Crystals that contain tantalum, calculated c-axis Drude plasma energy and elastic constant C11

The table lists 12 crystals that contain tantalum with their c-axis Drude plasma energy and elastic constant C11, calculated with PBEsol in VASP 6.6.1.

| crystal | structure | c-axis Drude plasma energy (eV) | C11 (GPa) |
|---|---|---|---|
| Ta2MoN3 | P-6 | 4.1 | 474.3 |
| Hf2TaC2N | P-3m1 | 4.8 | 552.8 |
| ZrTaAl2 | P4/mmm | 5.4 | 251.6 |
| TaMo2 | I4/mmm | 6.8 | 457.0 |
| TaVC2 | P-3m1 | 5.0 | 511.2 |
| TaWMoN3 | P3m1 | 5.0 | 656.0 |
| TaWC | P3m1 | 6.2 | 543.5 |
| Ta3AlRu2 | P4/mmm | 2.2 | 402.9 |
| TaSi2 | I4/mmm | 4.9 | 287.7 |
| Ta2C | CdI2 type | 3.8 | 495.2 |
| Ta2NbC3 | P-3m1 | 7.5 | 617.6 |
| TaV2CN2 | P3m1 | 1.3 | 589.8 |

No tendency linking the c-axis Drude plasma energy to the elastic constant C11 can be made out from these values.